We calculated the defect formation energy, maximum shift of a host atom and outward shift of the neighbours of 6 point defects in crystals that contain selenium with rev-vdW-DF2 in VASP. The table collects the results.

| crystal | crystal structure | defect | defect formation energy (eV) | max. shift of a host atom (Å) | mean outward shift of neighbours (Å) |
|---|---|---|---|---|---|
| WTeSe | P-3m1 | Se-on-W antisite, cell of 24 atoms | 3.368 | 0.348 | 0.16 |
| WMoTe2Se2 | P3m1 | Mo vacancy, cell of 23 atoms | 3.659 | 0.133 | -0.07 |
| CrSe2 | P6_3/mmc | Cr vacancy, +1% biaxial strain in the (0001) plane, cell of 23 atoms | 2.156 | 0.073 | 0.05 |
| GeSb2Se4 | R3m | Se vacancy (next to 6 Sb), cell of 27 atoms | 1.734 | 0.178 | -0.13 |
| WMoSe3S | P3m1 | Mo-on-S antisite, cell of 24 atoms | 5.458 | 0.076 | -0.06 |
| HfTaSe4 | P-3m1 | Ta vacancy, cell of 23 atoms | 3.045 | 0.103 | -0.05 |

Across the table, the defect formation energy gives no clear indication of the maximum shift of a host atom. The Se-on-W antisite in WTeSe has the largest maximum shift of a host atom in the table (0.348 Å), and the Cr vacancy in CrSe2 has the smallest maximum shift of a host atom (0.073 Å). All defects are neutral. Their energies are given for exchange of atoms with the pure elements.